Calculations with LDA in SIESTA give the degree of spin polarisation near the Fermi level and density of states near the Fermi level of the 10 crystals that contain nickel listed in the table below. A word on the structures: they were relaxed with PBEsol before the calculations reported here. The mean atomic mass needs no calculation of this kind, since the formula determines it.

```
crystal              degree of spin polarisation (%)  DOS within 0.2 eV of the Fermi level (states/eV per atom)  mean atomic mass (u)
Ni3Au (Cu3Au type)                              76.8                                                      1.726                 93.26
Fe2Ni2Pt (R-3m)                                 54.3                                                      0.844                 84.83
Fe3NiO4 (Pmmm)                                  60.4                                                      0.847                 36.28
Co5Ni (P2/m)                                    65.4                                                      1.147                 58.89
NiPd2Pt2Ge (Pmmm)                               30.9                                                      0.950                122.39
Fe6NiPt (P4/mmm)                                53.2                                                      1.043                 73.61
FeNi5 (Pmmm)                                    69.1                                                      1.179                 58.22
Co4NiRuGe4 (P4/mmm)                             27.8                                                      1.004                 68.60
MnAlNi2 (Heusler)                               32.2                                                      0.688                 49.83
FeNi (CsCl type)                                79.8                                                      1.651                 57.27
```

The highest degree of spin polarisation near the Fermi level in the table belongs to FeNi (79.8 %), the lowest to Co4NiRuGe4 (27.8 %). The density of states near the Fermi level tends to follow the degree of spin polarisation near the Fermi level. Crystals whose degree of spin polarisation near the Fermi level is higher mostly show a higher density of states near the Fermi level, though not in every case.

One departure from the rule is found in Fe2Ni2Pt, whose degree of spin polarisation near the Fermi level of 54.3 % is higher than the 27.8 % of Co4NiRuGe4, while its density of states near the Fermi level of 0.844 states/eV per atom is lower than the 1.004 states/eV per atom of Co4NiRuGe4. Among the 5 crystals that contain iron, the mean degree of spin polarisation near the Fermi level is 63.4 %. The remaining crystals have a mean of 46.6 %.